### Computed distance to the site's neighbours, substitution energy and change in volume per atom in point defects in crystals that contain germanium

The table below lists the distance to the site's neighbours, substitution energy and change in volume per atom of 9 point defects in crystals that contain germanium, which I calculated with MACE-MPA-0 in MACE 0.3.16.

```
crystal   crystal structure                      defect  mean distance to neighbours (Å)  substitution energy (eV)  change in volume (%)
GeTe                    R3m   V-doped, cell of 32 atoms                            2.941                     0.505                −1.397
Ta6SiGe                Pm-3  As-doped, cell of 32 atoms                            2.894                     0.539                 0.983
Ru2SiGe                P2_1  Co-doped, cell of 32 atoms                            2.711                     0.277                −1.041
Si7Ge                 P-43m  Al-doped, cell of 32 atoms                            2.459                     0.386                 0.981
SiGe                 P6_3mc  Al-doped, cell of 32 atoms                            2.459                     0.349                 0.965
Si5Ge3                 P3m1   P-doped, cell of 32 atoms                            2.398                    −0.208                −1.113
Si2GeN4                  Pm  Se-doped, cell of 28 atoms                            2.245                     4.101                 3.958
GeO2               P4_2/mnm   P-doped, cell of 24 atoms                            2.185                     7.206                 9.232
Si3Ge3N8                P-6   O-doped, cell of 42 atoms                            1.893                    −1.890                 0.313
```

The substitution energy ranges from −1.890 eV for O-doped Si3Ge3N8 up to 7.206 eV for P-doped GeO2. If I compare two crystals from the table, the one with the higher substitution energy more often than not has the larger change in volume per atom. I would point to V-doped GeTe and O-doped Si3Ge3N8 as a case that goes against this. Although V-doped GeTe has the higher substitution energy (0.505 eV, compared with −1.890 eV), its change in volume per atom (−1.397 %) is smaller than that of O-doped Si3Ge3N8 (0.313 %). All defects here carry no charge. Their energies assume that atoms are exchanged with the pure elements.